### Calculated volume per atom and transverse speed of sound of crystals of space group Amm2

For 15 crystals of space group Amm2, the table gives the volume per atom and transverse speed of sound as we calculate them with PET-OMat-S, using UPET 0.3.1.

<table>
<tr><th>crystal</th><th>volume per atom (Å³)</th><th>transverse speed of sound (km/s)</th></tr>
<tr><td>FeCoNi6B4</td><td>8.75</td><td>3.503</td></tr>
<tr><td>TiPN3</td><td>13.00</td><td>4.882</td></tr>
<tr><td>WGeO5</td><td>13.02</td><td>3.555</td></tr>
<tr><td>ZrMoH</td><td>13.45</td><td>2.738</td></tr>
<tr><td>YPdC2</td><td>13.78</td><td>2.982</td></tr>
<tr><td>Ti2TaNi3Ge3</td><td>14.12</td><td>2.789</td></tr>
<tr><td>Zn3GaNi3Pb</td><td>14.61</td><td>1.695</td></tr>
<tr><td>TaW2MoP4</td><td>14.91</td><td>3.540</td></tr>
<tr><td>ZrTiNiSi3</td><td>15.15</td><td>3.449</td></tr>
<tr><td>CaZn2CdO4</td><td>15.45</td><td>2.110</td></tr>
<tr><td>Pd2Pt4Ge3</td><td>15.81</td><td>1.520</td></tr>
<tr><td>Na4Au2SbAs</td><td>24.97</td><td>1.411</td></tr>
<tr><td>La2AuPt</td><td>26.77</td><td>1.326</td></tr>
<tr><td>Al3GaSb3As</td><td>28.60</td><td>2.628</td></tr>
<tr><td>Cd4TeSeS2</td><td>29.49</td><td>1.687</td></tr>
</table>

We see transverse speed of sound and volume per atom move in opposite directions in most rows: a crystal with a higher transverse speed of sound usually has a smaller volume per atom. TaW2MoP4 and ZrMoH go against this tendency. The transverse speed of sound of TaW2MoP4 is higher (3.540 km/s against 2.738 km/s), yet its volume per atom is larger (14.91 Å³ against 13.45 Å³).

A second exception involves Al3GaSb3As and Pd2Pt4Ge3: Al3GaSb3As has the higher transverse speed of sound (2.628 km/s against 1.520 km/s), yet its volume per atom is larger than that of Pd2Pt4Ge3 (28.60 Å³ against 15.81 Å³). The mean volume per atom comes to 13.16 Å³ for the 4 crystals that contain nickel and to 19.02 Å³ for the others.